### Computed band gaps of selected crystals that contain zirconium

The band gaps in this table were calculated for 18 crystals that contain zirconium with PBEsol. The calculations were run in SIESTA 5.4.2. The calculations start from structures that had been relaxed beforehand with PBE. The mean atomic mass is included for comparison. It follows from the formula and was not calculated.

```json
[
  {"crystal": "ZrAl2PbO6 (R32)", "band gap (eV)": 2.15, "mean atomic mass (u)": 45},
  {"crystal": "ZrSi6C7 (R3m)", "band gap (eV)": 0.83, "mean atomic mass (u)": 25},
  {"crystal": "Zr3Ti4NbSi8 (Pmm2)", "band gap (eV)": 0.00, "mean atomic mass (u)": 49},
  {"crystal": "SrLiLaZr3O9 (P3m1)", "band gap (eV)": 3.22, "mean atomic mass (u)": 43},
  {"crystal": "ZrNb2O6 (Immm)", "band gap (eV)": 0.00, "mean atomic mass (u)": 41},
  {"crystal": "ZrHfAl2N4 (P2/m)", "band gap (eV)": 0.00, "mean atomic mass (u)": 47},
  {"crystal": "ZrTiSi2 (Pmn2_1)", "band gap (eV)": 0.00, "mean atomic mass (u)": 49},
  {"crystal": "Sr4Zr3SnO12 (P4/m)", "band gap (eV)": 3.60, "mean atomic mass (u)": 47},
  {"crystal": "ZrSnPb2O6 (Pmm2)", "band gap (eV)": 1.94, "mean atomic mass (u)": 72},
  {"crystal": "ZrTiNbO6 (P3m1)", "band gap (eV)": 0.00, "mean atomic mass (u)": 36},
  {"crystal": "ZrHf2Si4SnO16 (Immm)", "band gap (eV)": 1.87, "mean atomic mass (u)": 39},
  {"crystal": "Ba4Zr5SnO15 (Cmmm)", "band gap (eV)": 2.99, "mean atomic mass (u)": 55},
  {"crystal": "ZrSi2N4 (I-42d)", "band gap (eV)": 2.67, "mean atomic mass (u)": 29},
  {"crystal": "ZrHfGeO6 (P3m1)", "band gap (eV)": 1.95, "mean atomic mass (u)": 49},
  {"crystal": "ZrSi (NiAs type)", "band gap (eV)": 0.00, "mean atomic mass (u)": 60},
  {"crystal": "ZrNbRu2Si2 (Pm)", "band gap (eV)": 0.00, "mean atomic mass (u)": 74},
  {"crystal": "Zr6TiGeO16 (C2)", "band gap (eV)": 3.47, "mean atomic mass (u)": 38},
  {"crystal": "Sr2ZrMnO6 (P4/mmm)", "band gap (eV)": 0.00, "mean atomic mass (u)": 42}
]
```

In this table, the mean atomic mass and the band gap show no clear relation to each other. For the 4 crystals in the table that contain niobium, the mean band gap comes to 0.00 eV. The remaining crystals have a mean of 1.76 eV.